The estimated Vickers hardness, density, lattice thermal conductivity at 300 K and transverse speed of sound given here for 9 crystals that contain aluminium were obtained by calculation, with PET-MAD-S 1.6 as the method and UPET as the code.

```
crystal	structure	estimated Vickers hardness (GPa)	density (g/cm³)	lattice thermal conductivity at 300 K (W/(m K))	transverse speed of sound (km/s)
Al2GaIn2Sb5	R3m	3.54	5.1	14	2.153
Al4GaSb5	I-4	3.98	4.4	32	2.437
AlInAs2	P-4m2	4.73	4.7	26	2.569
Al2GaSb2P	Cm	5.18	4.2	24	2.843
GaAlAs2	P3m1	6.05	4.5	32	2.994
Al7Sb2As4P	R3m	5.42	3.7	30	3.108
Al3AsP2	I-4m2	6.80	2.8	56	3.988
Al3B2As3P2	R3m	9.12	3.6	31	4.123
AlN	zinc blende	20.00	3.3	298	6.372
```

For most pairs of crystals in the table, the one whose estimated Vickers hardness is higher also has the higher transverse speed of sound. Not every pair fits the tendency. The estimated Vickers hardness of GaAlAs2 (6.05 GPa) is higher than that of Al7Sb2As4P (5.42 GPa), but the transverse speed of sound of GaAlAs2, 2.994 km/s, is lower than the 3.108 km/s found for Al7Sb2As4P. The highest transverse speed of sound in this set belongs to AlN (6.372 km/s), and the lowest transverse speed of sound belongs to Al2GaIn2Sb5 (2.153 km/s). If the crystals that contain gallium are taken separately, their 4 values of transverse speed of sound average 2.607 km/s, whereas the others average 4.032 km/s. It should be kept in mind that these results do not show whether the crystals can all be made, as some are purely theoretical.